Using PET-OMAD-S in UPET, we calculated the change in volume per atom, substitution energy and distance to the site's neighbours of 11 point defects in crystals that contain silicon, which the table below summarizes.

```
crystal,crystal structure,defect,change in volume (%),substitution energy (eV),mean distance to neighbours (Å)
TaSiC2,P3m1,"Al-doped, cell of 36 atoms",0.768,-0.320,2.06
LaSi2,I4_1/amd,"Ga-doped, cell of 30 atoms",0.330,-0.317,2.42
Si3Ge4Sn,R3m,"Al-doped, cell of 32 atoms",-1.441,-0.187,2.43
Ga4SiPb,R3m,"Cd-doped, cell of 24 atoms",-1.525,-0.113,2.83
Si3Ge2Sn,P3m1,"As-doped, cell of 36 atoms",0.392,0.423,2.54
Si4SnC5,P3m1,"P-doped, cell of 40 atoms",2.905,0.767,2.17
SiGe,P3m1,"S-doped, cell of 24 atoms",0.516,1.038,2.50
NiIr2RuSi8,Cmmm,"Ga-doped, cell of 24 atoms",1.446,2.555,2.57
ZrFePdSi2,I-4m2,"Na-doped, cell of 25 atoms",1.106,2.588,3.05
Ti2Pd3Si2,R3m,"W-doped, cell of 28 atoms",0.372,2.691,2.93
ZrSiS,P4/nmm,"Sn-doped, −2.4% biaxial strain in the (001) plane, cell of 24 atoms",1.368,5.019,2.80
```

The largest distance to the site's neighbours in the set belongs to Na-doped ZrFePdSi2, at 3.05 Å, while Al-doped TaSiC2 has the smallest distance to the site's neighbours, at 2.06 Å. Crystals with a higher substitution energy tend to have a larger distance to the site's neighbours as well.

The trend does not hold for S-doped SiGe and Cd-doped Ga4SiPb. Although the substitution energy of S-doped SiGe is higher (1.038 eV compared with −0.113 eV), its distance to the site's neighbours is smaller, at 2.50 Å against 2.83 Å. Crystals that contain tin, 3 in number, have a mean distance to the site's neighbours of 2.38 Å, whereas the others have one of 2.65 Å.

Energies are given for neutral defects, with the pure elements as the source and sink of exchanged atoms.